We calculated the volume per atom, lattice parameter b and formation energy of 6 crystals of space group Cmcm with OFR2, using VASP 6.6.1. The results are shown in the table below. Unlike the other columns, the mean atomic mass needs no calculation of this kind. We can work it out from the formula alone.

```
crystal   mean atomic mass (u)  volume per atom (Å³)  b (Å)  formation energy (eV/atom)
Ti2V                     48.89                  15.6   5.11                      0.1150
Al3SbAs2                 58.76                  19.7   6.70                     -0.1786
Ti2Nb                    62.88                  17.3   5.30                      0.0913
Al3Sb2As                 66.56                  21.4   6.90                     -0.0865
Ti2Ta                    92.23                  17.3   5.25                      0.0900
Ti2W                     93.19                  16.3   5.31                      0.1209
```

The formation energy spans a range from -0.1786 eV/atom for Al3SbAs2 up to 0.1209 eV/atom for Ti2W. These are the lowest and highest values in the table. Comparing any two crystals in the table, the one with the larger volume per atom will usually have the lower formation energy. This is a general pattern rather than a rule without exceptions. We can see an exception when we compare Al3Sb2As with Al3SbAs2. Al3Sb2As has the larger volume per atom (21.4 Å³ against 19.7 Å³), and yet its formation energy of -0.0865 eV/atom is higher than the -0.1786 eV/atom of Al3SbAs2.